We calculated the maximum shift of a host atom, defect formation energy and outward shift of the neighbours of 12 tin vacancies in crystals that contain carbon with MACE-MPA-0 in MACE and give the results in the table.

```
crystal      crystal structure                                                                                defect  max. shift of a host atom (Å)  defect formation energy (eV)  mean outward shift of neighbours (Å)
SnGeSiC                   P3m1                                            Sn vacancy (site 1 of 3), cell of 35 atoms                          0.456                           3.5                                  0.45
HfSn3C4                  P-43m                                                          Sn vacancy, cell of 31 atoms                          0.432                           4.4                                  0.43
Ge2Sn5C3                  P3m1                                            Sn vacancy (site 1 of 5), cell of 29 atoms                          0.453                           4.0                                  0.41
Ge6SnC                    P3m1                                                          Sn vacancy, cell of 31 atoms                          0.345                           3.4                                  0.34
Si3Ge2Sn2C3                R3m                                            Sn vacancy (4-fold site), cell of 29 atoms                          0.714                           4.6                                  0.29
SnC                     P6_3mc  Sn vacancy (site 1 of 2), +0.8% biaxial strain in the (0001) plane, cell of 31 atoms                          0.266                           4.3                                  0.17
SiSnC2                   P-4m2                                                          Sn vacancy, cell of 31 atoms                          0.153                           2.4                                  0.07
Zr2SnC                P6_3/mmc                                                          Sn vacancy, cell of 31 atoms                          0.025                           2.1                                  0.00
Hf2SnC                P6_3/mmc                                                          Sn vacancy, cell of 31 atoms                          0.026                           2.1                                  0.00
Si4SnC5                  I-4m2                                                          Sn vacancy, cell of 49 atoms                          0.180                           2.4                                 -0.01
Si2SnC3                   P3m1                                            Sn vacancy (site 2 of 2), cell of 35 atoms                          0.171                           3.2                                 -0.01
Si5SnC6                   P3m1                                                          Sn vacancy, cell of 47 atoms                          0.213                           2.4                                 -0.13
```

The 4 crystals that contain germanium have a mean defect formation energy of 3.9 eV, the others one of 2.9 eV. In most cases a crystal whose maximum shift of a host atom is larger than another's also has a defect formation energy that is higher. Compare the Sn vacancy in SnGeSiC and the Sn vacancy in HfSn3C4: the maximum shift of a host atom is 0.456 Å for the Sn vacancy in SnGeSiC and 0.432 Å for the Sn vacancy in HfSn3C4, while the defect formation energy is 3.5 eV and 4.4 eV. So here the larger maximum shift of a host atom goes with the lower defect formation energy. All defects here are neutral. Their energies refer to atoms exchanged with the pure elements.